Calculated data: minimum optical phonon frequency, mean nearest-neighbour distance and maximum zone-centre phonon frequency without LO shift of 8 crystals of three elements. Method: r2SCAN. Program: VASP 6.6.1. The column for mean atomic mass is not computed. It is taken from the chemical formula.

```
crystal,min. optical phonon at Γ (cm⁻¹),mean nearest-neighbour distance (Å),mean atomic mass (u),"max. phonon at Γ, no LO shift (cm⁻¹)"
BaPb2P2 (P-3m1),40.92,2.89,123,276.5
In7Au4Sb (P-43m),48.27,2.85,143,145.6
Ag2BrCl (P4/mmm),28.46,2.82,83,158.0
GaIn5As6 (P-4m2),40.52,2.60,91,247.6
Cd3TeS2 (P3m1),28.05,2.59,88,288.8
La2SO2 (P-3m1),103.22,2.54,68,408.1
Sc3In2N5 (Immm),113.18,2.26,43,618.0
Ti2CN (P-3m1),244.51,2.14,30,744.0
```

Mean nearest-neighbour distance and mean atomic mass tend to rise together. Where the mean nearest-neighbour distance is larger, the mean atomic mass is mostly higher. An example that breaks the trend is BaPb2P2, whose mean nearest-neighbour distance of 2.89 Å is larger than the 2.85 Å of In7Au4Sb, but whose mean atomic mass of 123 u is lower than the 143 u of In7Au4Sb. For mean nearest-neighbour distance, the top value is 2.89 Å, for BaPb2P2. The bottom value is 2.14 Å, for Ti2CN.